For 7 crystals of space group R-3m that contain hydrogen, the density and volume per atom were calculated in the unnamed code with PBE. The results are tabulated here. The column of mean atomic mass comes from the chemical formula alone.

```
crystal,mean atomic mass (u),density (g/cm³),volume per atom (Å³)
LiH2,2.99,0.75,6.6
LiH,3.97,0.81,8.1
NaH3,6.50,0.97,11.1
NaH2,8.34,1.20,11.6
Li3Mg3H2,11.97,1.14,17.4
KH2,13.70,1.26,18.0
RbH2,29.16,2.30,21.1
```

No crystal changes position between the order by the volume per atom and the order by the mean atomic mass. Down the group, in the series LiH2 6.6 Å³, NaH2 11.6 Å³, KH2 18.0 Å³, RbH2 21.1 Å³, the volume per atom increases step by step.

Of all entries, RbH2 shows the largest volume per atom (21.1 Å³) and LiH2 the smallest volume per atom (6.6 Å³). The mean volume per atom is 10.7 Å³ among the 3 crystals that contain lithium and 15.4 Å³ among the others.

Volumes from PBE tend to be slightly too large, which makes the densities slightly too low.